# Poisson's ratio, Debye temperature and formation energy in crystals of space group Pmm2

VASP calculations with PBEsol provided the Poisson's ratio, Debye temperature and formation energy of the 10 crystals of space group Pmm2 in the table.

```
crystal	Poisson's ratio	elastic Debye temperature (K)	formation energy (eV/atom)
BaSrZr2O6	0.2704	518.8	-3.3800
BaCaZr2O6	0.2965	485.1	-3.3410
SrTi2PbO6	0.2549	480.8	-2.8481
TaVN2	0.2063	735.7	-1.3230
VWN2	0.2327	718.1	-0.9144
Cd4TeSeS2	0.3670	188.1	-0.5206
AlNi2Cu	0.3219	454.3	-0.2748
AlIn3As4	0.2884	263.5	-0.2498
CuPtMo2	0.3615	343.4	-0.0724
GaTlAsP	0.2769	256.2	-0.0491
```

GaTlAsP has the highest formation energy in the table, −0.0491 eV/atom. The lowest value, −3.3800 eV/atom, belongs to BaSrZr2O6. The formation energy tends to fall as the Debye temperature rises across the table. Although CuPtMo2 has a higher Debye temperature than Cd4TeSeS2 (343.4 K and 188.1 K), its formation energy of −0.0724 eV/atom is higher than the −0.5206 eV/atom of Cd4TeSeS2. The tendency is also not followed by TaVN2 relative to BaSrZr2O6: with a higher Debye temperature (735.7 K as opposed to 518.8 K), TaVN2 has a higher formation energy (−1.3230 eV/atom as opposed to −3.3800 eV/atom). Among the crystals, the 3 that contain oxygen average −3.1897 eV/atom in formation energy, against −0.4863 eV/atom for the remainder.